## On the mean nearest-neighbour distance, elastic constant C13 and elastic constant C11 of crystals that contain palladium

For 17 crystals that contain palladium, the mean nearest-neighbour distance, elastic constant C13 and elastic constant C11 were computed with MACE using MACE-MPA-0. The values are collected in the table below.

| crystal | mean nearest-neighbour distance (Å) | C13 (GPa) | C11 (GPa) |
|---|---|---|---|
| Zn2Ni3Pd3N2 (P4mm) | 2.09 | 122 | 276.49 |
| PdPt3Si4 (I4mm) | 2.42 | 132 | 264.99 |
| HfCoPdSi2 (I-4m2) | 2.44 | 157 | 239.44 |
| Fe4Co3Pd (P4/mmm) | 2.48 | 171 | 254.08 |
| Pd3RuSi3Ge (R3) | 2.51 | 67 | 169.54 |
| ZnCo3Ni3Pd (P4mm) | 2.51 | 161 | 321.36 |
| PdPtRu2Si2 (P-6m2) | 2.51 | 191 | 263.39 |
| NiPdGe (P-62m) | 2.52 | 135 | 212.21 |
| Co3Cu2Pd (P3m1) | 2.52 | 82 | 294.12 |
| GaPd5P (P4/mmm) | 2.53 | 115 | 209.66 |
| In2Co3Cu3Ag3Pd (P3m1) | 2.59 | 63 | 134.42 |
| Fe3Co2Pd7 (P-4m2) | 2.69 | 141 | 239.87 |
| Ti2ZnPd (P4/mmm) | 2.73 | 109 | 123.40 |
| LiMg2In2Pd3 (P-4m2) | 2.80 | 70 | 143.52 |
| In4CuPd (I422) | 2.82 | 49 | 101.53 |
| Y4AlPd4Bi (P4/m) | 2.86 | 70 | 104.89 |
| Hf2ZnPd (P4/mmm) | 2.87 | 99 | 147.87 |

The table shows a general tendency for the elastic constant C11 to decrease with increasing mean nearest-neighbour distance, even if individual crystals depart from it. The tendency is not without exceptions. Thus Co3Cu2Pd has a larger mean nearest-neighbour distance than HfCoPdSi2 (2.52 Å against 2.44 Å), yet its elastic constant C11 is higher: 294.12 GPa compared with 239.44 GPa.